### Computed volume per atom, minimum optical phonon frequency and maximum zone-centre phonon frequency without LO shift, crystals that contain thorium

Included here are 13 crystals that contain thorium, each with its volume per atom, minimum optical phonon frequency and maximum zone-centre phonon frequency without LO shift. The calculations were carried out in SevenNet 0.13.0 at the SevenNet-l3i5 level.

| crystal | structure | volume per atom (Å³) | min. optical phonon at Γ (cm⁻¹) | max. phonon at Γ, no LO shift (cm⁻¹) |
|---|---|---|---|---|
| ThSbSe | P4/nmm | 26.99 | 45.4 | 143 |
| ThPdSn | half-Heusler | 26.26 | 92.6 | 131 |
| Th3Si2 | P4/mbm | 25.63 | 55.1 | 310 |
| ThAsSe | P4/nmm | 24.50 | 45.8 | 177 |
| ThZnSe3 | Cmcm | 24.19 | -76.8 | 218 |
| ThFeSe3 | Cmcm | 20.53 | 43.9 | 217 |
| ThPd2Si2 | I4/mmm | 18.06 | 92.4 | 400 |
| ThTc2Si2 | I4/mmm | 17.94 | 56.8 | 339 |
| ThMn2Ge2 | I4/mmm | 17.65 | 95.2 | 217 |
| ThNi2Ge2 | I4/mmm | 17.02 | -39.6 | 229 |
| ThOs2B2 | Fddd | 15.32 | 53.0 | 801 |
| ThTi2O6 | C2/m | 13.17 | 99.3 | 736 |
| ThB12 | Fm-3m | 8.44 | 157.4 | 903 |

The values of volume per atom span from 8.44 Å³ (ThB12) up to 26.99 Å³ (ThSbSe). There is a broad tendency for a larger volume per atom to go with a lower maximum zone-centre phonon frequency without LO shift. The trend does not hold for Th3Si2 and ThMn2Ge2. Although Th3Si2 has the larger volume per atom of the two (25.63 Å³ versus 17.65 Å³), its maximum zone-centre phonon frequency without LO shift of 310 cm⁻¹ is higher than that of ThMn2Ge2 (217 cm⁻¹). Averaged over the 4 entries that contain selenium, the volume per atom is 24.05 Å³, compared with 17.72 Å³ for the rest. Imaginary phonon frequencies appear in the table with a minus sign. A structure with one or more of these is not stable in this form.